Calculated values of band gaps are tabulated for 11 crystals that contain arsenic. The method is G0W0@PBE and the program VASP. Before these calculations, the structures were relaxed with LDA. The mean atomic mass is not a calculated result. It follows from the formula.

```
crystal,structure,band gap (eV),mean atomic mass (u)
LiBeAs,P4/nmm,1.62,30.3
SrAs2O6,P-31m,6.15,37.1
Al3As2P,I-4m2,2.07,43.6
FeAsS,P2_1/c,1.05,54.3
K2SnBiAsS6,P3,2.32,61.2
Al2SbAs,P3m1,1.28,62.7
Al3In2As5,R3m,1.52,68.5
RuAs2,Pnnm,0.81,83.6
AlIn3As4,Cm,0.99,83.9
BaCdAsF,P4/nmm,1.58,85.9
AlIn2SbAs2,Imm2,0.75,88.0
```

Where the band gap is larger, the mean atomic mass is mostly lower. Compare BaCdAsF with FeAsS: the band gap is 1.58 eV and 1.05 eV respectively, so BaCdAsF has the larger band gap, yet its mean atomic mass is higher (85.9 u against 54.3 u). SrAs2O6 has the largest band gap in the table (6.15 eV) and AlIn2SbAs2 the smallest (0.75 eV).